## Mean nearest-neighbour distance, minimum optical phonon frequency and minimum direct gap computed for crystals of space group I4_1md

We calculate the mean nearest-neighbour distance, minimum optical phonon frequency and minimum direct gap of 8 crystals of space group I4_1md with PBEsol in the unnamed code, and the following table reports the results.

| crystal | mean nearest-neighbour distance (Å) | min. optical phonon at Γ (cm⁻¹) | minimum direct gap (eV) |
|---|---|---|---|
| In2Se3 | 2.557 | 32 | 1.306 |
| In2S3 | 2.430 | 38 | 1.790 |
| Ga2Se3 | 2.382 | 43 | 1.729 |
| Ga2TeS2 | 2.345 | 47 | 2.107 |
| Al2Se3 | 2.374 | 47 | 2.398 |
| HfTiO4 | 1.964 | 64 | 2.578 |
| TiSnO4 | 1.964 | 72 | 1.696 |
| GeSnO4 | 1.913 | 119 | 1.057 |

In2Se3 shows the largest mean nearest-neighbour distance in the table (2.557 Å), while GeSnO4 shows the smallest (1.913 Å). The table shows a general tendency for the mean nearest-neighbour distance to drop as the minimum optical phonon frequency grows.